## Band gap and mean nearest-neighbour distance of films with (0001) faces that contain oxygen

We look at 10 films with (0001) faces that contain oxygen. The table gives their band gap and mean nearest-neighbour distance. The values were calculated in VASP with PBE.

| crystal | crystal structure | film | band gap (eV) | mean nearest-neighbour distance (Å) |
|---|---|---|---|---|
| TiCoO3(0001) | R-3 | 9.3 Å | 0.00 | 1.8993 |
| Mg3Ni2O5(0001) | – | 11 Å, Ni at the surface | 0.00 | 2.0342 |
| Pr2O3(0001) | P-3m1 | 6.0 Å | 0.00 | 2.3753 |
| Eu2O3(0001) | P-3m1 | 6.0 Å | 0.00 | 2.3450 |
| Lu2SeO2(0001) | – | 12 Å, Se at the surface | 1.04 | 2.3818 |
| Gd2O3(0001) | P-3m1 | 17.9 Å | 2.95 | 2.3263 |
| Ga3InO6(0001) | – | 9 Å, In at the surface | 1.66 | 1.9369 |
| Cu6Ag2SO3(0001) | – | 12 Å, S at the surface | 0.92 | 1.9609 |
| Ti2O3(0001) | R-3c | 4.7 Å | 0.00 | 1.8825 |
| In2O3(0001) | R-3c | 7.4 Å | 1.51 | 2.0903 |

The band gap and the mean nearest-neighbour distance show no clear relation in this table.